Below you will find Fermi velocity and mean nearest-neighbour distance of 8 crystals that contain antimony. The numbers come from PBE calculations run in VASP.

| crystal | structure | mean Fermi velocity (×10⁵ m/s) | mean nearest-neighbour distance (Å) |
|---|---|---|---|
| TiZnSbN | P3m1 | 2.387 | 2.1044 |
| Sb2AsN | P-4m2 | 4.482 | 2.4306 |
| MgSiSb2 | R-3m | 6.998 | 2.8525 |
| HgSb3 | I4/mmm | 9.975 | 3.2767 |
| CuSbS2 | R3m | 4.230 | 2.3878 |
| GeSb | zinc blende | 4.349 | 2.7959 |
| CdSb | Pmmm | 11.755 | 3.0966 |
| MnCuSb | half-Heusler | 5.546 | 2.6362 |

In most cases a higher Fermi velocity goes along with a larger mean nearest-neighbour distance. The trend breaks for Sb2AsN and GeSb. With 4.482 ×10⁵ m/s against 4.349 ×10⁵ m/s, the Fermi velocity of Sb2AsN is higher, while its mean nearest-neighbour distance of 2.4306 Å is smaller than the 2.7959 Å of GeSb. The mean nearest-neighbour distance is largest for HgSb3, at 3.2767 Å, and smallest for TiZnSbN, at 2.1044 Å.